In the table, calculated values of the minimum direct gaps are given for 9 crystals that contain antimony. The calculations were performed with FLEUR MaX-R8.1 at the PBE level. The calculations were based on structures relaxed in advance with PBEsol. The column for the mean atomic mass is given by the formula and does not depend on the calculations.

```
crystal    structure  minimum direct gap (eV)  mean atomic mass (u)
K3Sb        P6_3/mmc                    0.496                  59.8
InSbTe3           Cm                    0.674                 123.9
Al2InSb3       I-4m2                    0.816                  89.0
TaSbO4          Cmmm                    0.953                  61.1
Al4SbAs2P        I-4                    1.104                  51.3
LiSbTeO          R3m                    1.497                  68.1
B3SbAs2         P3m1                    1.543                  50.7
GeSb2O6        P-31m                    1.961                  45.8
B6Sb            R-3m                    2.414                  26.7
```

Where the minimum direct gap is larger, the mean atomic mass is mostly lower. A departure from this tendency is seen for Al2InSb3 and K3Sb. Although the minimum direct gap of Al2InSb3 (0.816 eV) is larger than that of K3Sb (0.496 eV), its mean atomic mass is higher, at 89.0 u against 59.8 u.